**Density of states near the Fermi level, mean nearest-neighbour distance and formation energy of crystals of four elements**

We calculate the density of states near the Fermi level, mean nearest-neighbour distance and formation energy of 10 crystals of four elements with PBE, running VASP 6.6.1, and collect the results in this table. The calculations do not produce the mean atomic mass. We compute it from the formula.

| crystal | structure | DOS within 0.2 eV of the Fermi level (states/eV per atom) | mean nearest-neighbour distance (Å) | mean atomic mass (u) | formation energy (eV/atom) |
|---|---|---|---|---|---|
| La2ScFeO6 | P4/mmm | 0.44 | 2.105 | 47.5 | −2.834 |
| LaSmCuO4 | I4mm | 0.77 | 2.192 | 59.5 | −2.527 |
| HfTi3NbN5 | R3m | 0.41 | 2.157 | 48.5 | −1.584 |
| Nb2Mo2CN3 | P3m1 | 0.34 | 2.201 | 54.0 | −0.627 |
| LiLa2ZnTl2 | P-6m2 | 1.13 | 3.049 | 126.5 | −0.322 |
| AlNiCuIr | R3m | 0.76 | 2.475 | 85.4 | −0.212 |
| AlGa2Sb2P | P3m1 | 0.05 | 2.536 | 73.5 | −0.194 |
| AlIn4AsN4 | Imm2 | 0.15 | 2.172 | 61.7 | −0.086 |
| MnFeCo3Pd3 | P4mm | 0.94 | 2.525 | 75.9 | −0.043 |
| CrAlInCu | P4mm | 0.46 | 2.669 | 64.3 | 0.086 |

The table's largest mean nearest-neighbour distance belongs to LiLa2ZnTl2 (3.049 Å), its smallest to La2ScFeO6 (2.105 Å). Crystals with a larger mean nearest-neighbour distance mostly have a higher mean atomic mass as well. CrAlInCu breaks the pattern relative to AlNiCuIr. Its mean nearest-neighbour distance is larger (2.669 Å against 2.475 Å), while its mean atomic mass is lower (64.3 u against 85.4 u).